**Crystals of four elements compared by mean nearest-neighbour distance and density of states near the Fermi level**

The mean nearest-neighbour distance and density of states near the Fermi level of 8 crystals of four elements were calculated with PBEsol in VASP and are gathered in the table that follows.

```
crystal      structure  mean nearest-neighbour distance (Å)  DOS within 0.2 eV of the Fermi level (states/eV per atom)
InCuH2O2            C2                               1.3684                                                        0.0
Lu2CoRhC2         Pmmm                               2.0276                                                        0.5
LiInPb2O6        P-31m                               2.1154                                                        0.6
Ni2Cu3AgSn2        R3m                               2.5680                                                        0.4
TiVIn3Cu3         P4mm                               2.6297                                                        0.7
AlAuTeSe          P4mm                               2.6620                                                        0.2
NiCu2Ag3Sn2         Pm                               2.6959                                                        0.4
Cd2SnTeSe2        P3m1                               2.8841                                                        0.1
```

Of the crystals in the table, TiVIn3Cu3 has the highest density of states near the Fermi level, at 0.7 states/eV per atom, and InCuH2O2 has the lowest, at 0.0 states/eV per atom. Within this table there is no discernible connection between the density of states near the Fermi level and the mean nearest-neighbour distance.